## The electron affinity and band gap of single layers from calculation

Table 1 lists the electron affinity and band gap of 7 single layers. I calculated all values with HSE06 in VASP. The crystal structures were relaxed beforehand with r2SCAN+rVV10.

<table>
<tr><th>crystal</th><th>electron affinity (eV)</th><th>band gap (eV)</th></tr>
<tr><td>Tl2O</td><td>3.8</td><td>1.4</td></tr>
<tr><td>Ge4TeSe3</td><td>3.1</td><td>1.6</td></tr>
<tr><td>SnSe</td><td>3.1</td><td>1.6</td></tr>
<tr><td>CrSBr</td><td>5.1</td><td>1.9</td></tr>
<tr><td>TiGeO3</td><td>3.6</td><td>2.7</td></tr>
<tr><td>NiH2O2</td><td>1.2</td><td>3.0</td></tr>
<tr><td>CoCl2</td><td>4.0</td><td>4.1</td></tr>
</table>

I see no systematic connection between the electron affinity and the band gap in these data. I find the largest band gap for CoCl2 (4.1 eV) and the smallest band gap for Tl2O (1.4 eV).